A table of density and elastic constant C12 for crystals that contain silver

We calculated the density and elastic constant C12 of 12 crystals that contain silver with PET-MAD-S 1.6. The calculations used UPET. The table gives the results.

```
crystal,structure,density (g/cm³),C12 (GPa)
NaAg3I4,P-43m,4.75,21.4
LiAgCl2,R-3m,4.00,26.3
LiAgH3,R3c,4.20,34.3
NaSc2AgTe2Se2,P4/mmm,5.45,37.6
La2InAgSb4,P-4m2,7.29,40.9
NaAlAg3,P6/mmm,6.43,43.0
Ag4PbSb2,R-3m,9.05,54.9
LiAg4Sb2,R-3m,7.94,55.7
CuAg2Sn,P3m1,9.15,73.2
InAg3,Fm-3m,9.84,75.7
Zn3Ag3Au2,P4mm,11.72,80.3
La3AgIr8,R3m,15.28,139.9
```

The highest density in the table belongs to La3AgIr8 (15.28 g/cm³). The lowest density belongs to LiAgCl2 (4.00 g/cm³). A trend links the two properties. When the elastic constant C12 is higher, the density is usually higher as well. Compare LiAgCl2 with NaAg3I4. The elastic constant C12 of LiAgCl2 is higher, at 26.3 GPa against 21.4 GPa. But its density is lower, at 4.00 g/cm³ against 4.75 g/cm³. The 3 crystals that contain lithium have a mean density of 5.38 g/cm³. The others have a mean of 8.77 g/cm³.